Computed defect formation energy and maximum gap near the Fermi level across point defects in crystals that contain aluminium

The table below lists defect formation energy and maximum gap near the Fermi level for 16 point defects in crystals that contain aluminium. All values were calculated with PBEsol in VASP 6.6.1.

<table>
<tr><th>crystal</th><th>crystal structure</th><th>defect</th><th>defect formation energy (eV)</th><th>max. gap near the Fermi level (eV)</th></tr>
<tr><td>AlIn2SbP2</td><td>Imm2</td><td>Al vacancy, cell of 29 atoms</td><td>2.5</td><td>0.279</td></tr>
<tr><td>Sc3AlN4</td><td>Pmmm</td><td>N vacancy (site 3 of 3), +0.75% biaxial strain in the (100) plane, cell of 31 atoms</td><td>4.0</td><td>0.339</td></tr>
<tr><td>MnZnAl4Te8</td><td>C2</td><td>Li interstitial, cell of 29 atoms</td><td>-0.7</td><td>0.409</td></tr>
<tr><td>Al2GaAs3</td><td>Imm2</td><td>As vacancy (next to 3 Al and 1 Ga), cell of 29 atoms</td><td>3.8</td><td>0.424</td></tr>
<tr><td>AlGa2As3</td><td>Cm</td><td>Al vacancy (site 1 of 2), cell of 23 atoms</td><td>3.5</td><td>0.442</td></tr>
<tr><td>AlIn3As2P2</td><td>Pm</td><td>Al-on-In antisite (site 3 of 3), cell of 32 atoms</td><td>-0.5</td><td>0.544</td></tr>
<tr><td>Al3Ga2As5</td><td>R3m</td><td>Al-on-Ga antisite (site 1 of 2), cell of 30 atoms</td><td>-0.2</td><td>1.046</td></tr>
<tr><td>Y4AlInN6</td><td>P3m1</td><td>In-on-Y antisite (site 4 of 4), cell of 36 atoms</td><td>3.9</td><td>1.052</td></tr>
<tr><td>AlGa3In4N8</td><td>P-4</td><td>N vacancy (next to 1 Al, 2 Ga and 1 In), cell of 31 atoms</td><td>3.0</td><td>1.154</td></tr>
<tr><td>Al5GaAs6</td><td>Pmm2</td><td>Ga-on-Al antisite (site 3 of 3), cell of 24 atoms</td><td>0.3</td><td>1.303</td></tr>
<tr><td>Al2SeS</td><td>–</td><td>Se vacancy, sheet, cell of 35 atoms</td><td>2.7</td><td>1.363</td></tr>
<tr><td>AlAs</td><td>wurtzite</td><td>O interstitial, cell of 37 atoms</td><td>-1.7</td><td>1.402</td></tr>
<tr><td>AlN</td><td>wurtzite</td><td>N interstitial, −0.5% biaxial strain in the (0001) plane, cell of 37 atoms</td><td>4.7</td><td>2.093</td></tr>
<tr><td>TaNbAl2O8</td><td>Cm</td><td>O vacancy (site 4 of 8), cell of 35 atoms</td><td>6.4</td><td>2.559</td></tr>
<tr><td>MgAlInO4</td><td>Imma</td><td>Al-on-In antisite, cell of 28 atoms</td><td>-4.0</td><td>2.798</td></tr>
<tr><td>Sc3AlO6</td><td>R3</td><td>O vacancy (site 2 of 2), cell of 39 atoms</td><td>6.7</td><td>2.798</td></tr>
</table>

No clear trend links the defect formation energy to the maximum gap near the Fermi level within this table. The O vacancy in Sc3AlO6 shows the highest defect formation energy in the table, at 6.7 eV, while the Al-on-In antisite in MgAlInO4 shows the lowest, at -4.0 eV. The defects carry no charge, and their energies are taken relative to the pure elements as the source and sink of atoms.